The band gap and maximum atomic spin moment of crystals that contain chlorine

Calculations with LDA in CP2K 2026.2 give the band gap and maximum atomic spin moment of the 11 crystals that contain chlorine collected in the table. All structures had first been relaxed with PBEsol, and the calculations were then done on them.

```
crystal       structure  band gap (eV)  max. spin moment of an atom (μB)
CrP4H12ICl2        C2/m           1.16                               3.0
TiCl2          fluorite           0.63                               2.1
CaTiCl5            C2/c           0.00                               1.0
Cs4MoPbCl12        R-3m           0.00                               0.0
Cs4MnAs2Cl12       R-3m           1.68                               4.6
Rb4MoPbCl12        R-3m           0.00                               0.0
Tl4MoPbCl12        R-3m           0.00                               0.0
Cs4NiAs2Cl12       R-3m           0.69                               1.3
CrH12IN4Cl2        C2/m           2.08                               3.1
CrAs4H12ICl2       C2/m           1.42                               3.1
K4MoPbCl12         R-3m           0.00                               0.0
```

Among the crystals listed, 4 contain lead. Their maximum atomic spin moment averages 0.0 μB, compared with 2.6 μB for the others. Crystals with a larger maximum atomic spin moment mostly have a larger band gap as well. Not every pair fits, however. For TiCl2 and Cs4NiAs2Cl12 the maximum atomic spin moment is 2.1 μB and 1.3 μB, and the band gap is 0.63 eV and 0.69 eV, so the larger maximum atomic spin moment here goes with the smaller band gap. The band gaps obtained with LDA are, in most cases, smaller than the measured ones.